Using VASP with PBE, maximum atomic spin moment and density of states at the Fermi level were calculated for 9 crystals of four elements. The table gives the results. Mean atomic mass follows from the chemical formula alone and is given for comparison.

```
crystal     structure  max. spin moment of an atom (μB)  mean atomic mass (u)  DOS at the Fermi level (states/eV per atom)
TiMn2MoO6          R3                              4.23                    35                                         0.36
TiNbMn2O6          R3                              4.33                    35                                         0.42
Lu2ScTiO6        I4/m                              0.56                    54                                         0.46
Mn3Pd3AsP2      P-62m                              3.65                    69                                         0.50
TiMn2BiO6          R3                              4.28                    46                                         0.51
Mn3Ru3AsP2      P-62m                              3.48                    67                                         0.53
Mn6GaAuC2      P4/mmm                              3.01                    62                                         0.61
CsRbFe4As4       Cmmm                              0.95                    74                                         0.88
RbBaFe4As4       Cmmm                              0.55                    75                                         0.91
```

- Of all entries, RbBaFe4As4 has the highest density of states at the Fermi level (0.91 states/eV per atom) and TiMn2MoO6 the lowest (0.36 states/eV per atom).
- The density of states at the Fermi level mostly follows the mean atomic mass: the higher the one, the higher the other, with some exceptions.
- Compare Mn3Pd3AsP2 with Mn6GaAuC2. The mean atomic mass of Mn3Pd3AsP2 is 69 u, that of Mn6GaAuC2 62 u, and yet the density of states at the Fermi level of Mn3Pd3AsP2 (0.50 states/eV per atom) is lower than that of Mn6GaAuC2 (0.61 states/eV per atom).